Calculated values of the volume per atom and band gap for 10 crystals of space group Cm are collected in the table. The calculations used PBE+D3(BJ) in CP2K.

| crystal | volume per atom (Å³) | band gap (eV) |
|---|---|---|
| Ga3AlN4 | 11.4 | 2.3 |
| Al5SbAs3P | 23.5 | 1.1 |
| Cd3SeS2 | 26.7 | 0.8 |
| Al3In5As4P4 | 24.9 | 0.6 |
| AlB4P5 | 13.0 | 0.5 |
| Ga5SbAs3P | 23.6 | 0.2 |
| Si3Ge5Sn4 | 26.1 | 0.0 |
| GaB5PN5 | 12.0 | 0.0 |
| As2P5Br3 | 22.3 | 0.0 |
| In5SbAs3P | 29.4 | 0.0 |

The series Al5SbAs3P 1.1 eV, Ga5SbAs3P 0.2 eV, In5SbAs3P 0.0 eV replaces one element by the next in its group, and each step lowers the band gap. No clear connection between band gap and volume per atom appears among the crystals listed. A mean band gap of 1.1 eV is found for the 4 crystals that contain aluminium, and one of 0.2 eV for the others.

Calculations of this kind do not show whether all of these crystals can be made, and some of them exist only on paper.